Below: ionisation energy, minimum direct gap and electron affinity for 7 films that contain phosphorus, as calculated with LDA in CP2K 2026.2. Structures used here came from an earlier relaxation with PBE.

```
crystal            crystal structure                   film  ionisation energy (eV)  minimum direct gap (eV)  electron affinity (eV)
Al3Ga2As2P3(100)                Imm2                  4.0 Å                    5.84                      2.0                    3.83
AlIn2AsP2(11-20)                P3m1                  4.2 Å                    5.70                      1.9                    3.81
Ga5As3P2(11-20)                  R3m                  4.0 Å                    5.48                      1.8                    3.85
Al2AsP(100)                    P-4m2                  9.9 Å                    5.54                      1.1                    4.72
InP(110)                           –  8 Å, P at the surface                    5.41                      1.1                    4.31
Ga2In3As4P(100)                 Imm2                  8.4 Å                    5.01                      0.8                    4.22
In5Sb2As2P(11-20)                R3m                  6.7 Å                    5.02                      0.6                    4.56
```

Al3Ga2As2P3(100) came out with the largest minimum direct gap (2.0 eV), while In5Sb2As2P(11-20) had the smallest minimum direct gap (0.6 eV). A higher ionisation energy tended to go with a larger minimum direct gap in this table. Against this tendency, the minimum direct gap of Al2AsP(100) (1.1 eV) was smaller than that of Ga5As3P2(11-20) (1.8 eV), even though Al2AsP(100) had the higher ionisation energy (5.54 eV against 5.48 eV). For the 3 crystals that contain aluminium, the mean minimum direct gap came to 1.7 eV. For the remaining crystals it came to 1.1 eV.